Densities of states near the Fermi level of crystals that contain nitrogen

These are calculated values, not measured ones: densities of states near the Fermi level for 14 crystals that contain nitrogen, computed with PBE using CP2K. All geometries come from an earlier relaxation with PBEsol. The mean atomic mass column needs no calculation, since it is fixed by the formula.

| crystal | DOS within 0.2 eV of the Fermi level (states/eV per atom) | mean atomic mass (u) |
|---|---|---|
| Cr2FeRuN (P4/mmm) | 1.192 | 54.98 |
| TaWMoN3 (P-6) | 0.581 | 83.79 |
| V3CrMoN5 (P3m1) | 0.492 | 37.08 |
| Ta2WN3 (P-62m) | 0.488 | 97.96 |
| Ti3VC2N2 (R3m) | 0.400 | 30.82 |
| Ti2NbCN2 (Immm) | 0.364 | 38.11 |
| Zr2TiN3 (P-3m1) | 0.336 | 45.39 |
| Al2Ga3Sb2N3 (R3m) | 0.202 | 54.87 |
| NbVN2 (Cmc2_1) | 0.155 | 42.97 |
| Ga2AsN (R3m) | 0.128 | 57.09 |
| NbN (WC type) | 0.123 | 53.46 |
| Ta2Nb3N5 (P-6m2) | 0.081 | 71.07 |
| AlGa3As2N2 (Cm) | 0.051 | 51.75 |
| GaB4As2N3 (R3m) | 0.046 | 30.48 |

The density of states near the Fermi level ranges from 0.046 states/eV per atom for GaB4As2N3 up to 1.192 states/eV per atom for Cr2FeRuN. There is no clear trend between the density of states near the Fermi level and the mean atomic mass here.

V3CrMoN5 and Ta2WN3 have nearly the same density of states near the Fermi level (0.492 states/eV per atom and 0.488 states/eV per atom), but clearly different mean atomic masses: 37.08 u and 97.96 u. The mean density of states near the Fermi level is 0.075 states/eV per atom among the 3 crystals that contain arsenic and 0.401 states/eV per atom among the others.

Keep in mind that these calculations say nothing about whether each crystal can be made. Some of them exist only on paper.